For 9 crystals of three elements, the elastic constant C44 and density were calculated with PET-OMAD-S in UPET, and the table gathers the results. One column stands apart: the mean atomic mass follows from the composition, not from the calculations.

| crystal | structure | mean atomic mass (u) | C44 (GPa) | density (g/cm³) |
|---|---|---|---|---|
| Re6WMo | P-6m2 | 174.6 | 74 | 19.5 |
| ScInPd2 | Heusler | 93.2 | 65 | 9.1 |
| Ti3TaGe2 | I4mm | 78.3 | 63 | 8.2 |
| AlB5Sb6 | P3m1 | 67.6 | 46 | 5.8 |
| GaIn4Sb5 | I-4m2 | 113.8 | 27 | 5.7 |
| KSbO3 | R-3 | 41.8 | 22 | 4.5 |
| Zn3CdS4 | P3m1 | 54.6 | 23 | 4.4 |
| Al2GaAs3 | P3m1 | 58.1 | 32 | 4.2 |
| Na3PSe4 | I-43m | 52.0 | 6 | 3.7 |

Of all the crystals listed, Re6WMo has the highest elastic constant C44 (74 GPa) and Na3PSe4 the lowest elastic constant C44 (6 GPa). Crystals with a higher elastic constant C44 tend to have a higher density as well. The rule does not hold for every pair. Al2GaAs3 has a higher elastic constant C44 than KSbO3 (32 GPa against 22 GPa), yet a lower density (4.2 g/cm³ against 4.5 g/cm³).